Calculated maximum atomic spin moments, crystals that contain cobalt

We calculate maximum atomic spin moments for 12 crystals that contain cobalt with PBE, running FLEUR MaX-R8.1, and list the results below. The structures come from an earlier relaxation with PBEsol, a different method from the one used here. We take the mean atomic mass from the formula, not from the calculations.

| crystal | structure | max. spin moment of an atom (μB) | mean atomic mass (u) |
|---|---|---|---|
| CoAu | P4/mmm | 1.74 | 128 |
| Co3Ir2 | R-3m | 1.67 | 112 |
| Co3W | Pmmm | 1.40 | 90 |
| Co2AgPd | P2/m | 1.89 | 83 |
| CoRh | Fd-3m | 1.90 | 81 |
| CoNiPd | P3m1 | 1.88 | 75 |
| LaZnCo4 | P-6m2 | 1.35 | 73 |
| Co6Ag | P-3m1 | 1.73 | 66 |
| MnGa2Co | I4/mmm | 2.63 | 63 |
| MnCoP | P-62m | 2.65 | 48 |
| CoO | R-3m | 2.36 | 37 |
| FeCo2O4 | spinel | 3.19 | 34 |

For the maximum atomic spin moment, FeCo2O4 leads the table with 3.19 μB, and LaZnCo4 comes last with 1.35 μB. The table shows the mean atomic mass mostly running against the maximum atomic spin moment: larger maximum atomic spin moment, lower mean atomic mass.

CoAu and LaZnCo4 do not fit the tendency. With the larger maximum atomic spin moment (1.74 μB against 1.35 μB), CoAu still has the higher mean atomic mass (128 u against 73 u). CoAu and Co6Ag have nearly the same maximum atomic spin moment (1.74 μB and 1.73 μB), but their mean atomic mass differs clearly: 128 u against 66 u.